# Computed shear modulus, elastic constant C33 and elastic constant C44 of crystals of space group P3m1 that contain selenium

We calculated shear modulus, elastic constant C33 and elastic constant C44 for 13 crystals of space group P3m1 that contain selenium. The method was PET-OMat-S, and the program was UPET. No calculation was needed for the mean atomic mass. The formula gives it.

```
crystal	shear modulus (GPa)	C33 (GPa)	mean atomic mass (u)	C44 (GPa)
Zn4Be4SeS7	40.1	172	37.56	34.0
Mg2Zn4SeS5	25.6	116	45.78	21.4
MnCrSeS	33.2	81	54.49	39.6
Mg5HgTeSe5	14.1	65	70.38	12.4
ZnCdSeS	20.8	105	72.21	18.9
Mg3Hg3SeS5	17.3	84	76.16	15.3
Zn6Te2Se3S	25.0	99	76.37	21.4
Zn3Te2Se	22.0	88	88.39	19.1
Cd4Se3S	15.6	77	89.83	13.9
ZnCd7Se8	15.8	78	92.75	14.4
Cd7HgSe8	15.7	74	101.20	13.8
BeCd5Te4Se2	15.0	76	103.28	14.0
MnPb2TeSe2	19.0	63	125.81	25.9
```

Of all entries, Zn4Be4SeS7 has the highest elastic constant C33 (172 GPa). MnPb2TeSe2 has the lowest (63 GPa). Crystals with a higher elastic constant C33 mostly have a higher shear modulus as well. ZnCdSeS and MnCrSeS go against the tendency. The elastic constant C33 is higher for ZnCdSeS, at 105 GPa against 81 GPa. Its shear modulus is still lower, at 20.8 GPa against 33.2 GPa.